Cohesive energies in a set of crystals that contain sulfur

The table below lists the cohesive energies of 6 crystals that contain sulfur, as calculated with Hartree-Fock in VASP. The geometries entering these calculations come from an earlier relaxation with HSE06+D3. The column with the mean atomic mass requires no calculation, since it is determined by the formula alone.

```
crystal	structure	cohesive energy (eV/atom)	mean atomic mass (u)
InBiS3	R3m	1.404	84.0
SiSeS	P2/m	1.936	46.4
SiS2	CdI2 type	2.213	30.7
CS2	P4_2/mnm	2.310	25.4
CSO	R3m	2.947	20.0
H4CSN2	P-42_1m	2.472	9.5
```

The cohesive energy is highest for CSO, at 2.947 eV/atom, and lowest for InBiS3, at 1.404 eV/atom. The cohesive energy and the mean atomic mass tend to move in opposite directions: where the cohesive energy is higher, the mean atomic mass is usually lower. Compare CSO with H4CSN2. The cohesive energy is higher for CSO (2.947 eV/atom, against 2.472 eV/atom), while the mean atomic mass of CSO is higher (20.0 u, against 9.5 u). For the 3 crystals that contain carbon, the cohesive energy averages 2.576 eV/atom, against 1.851 eV/atom for the other crystals.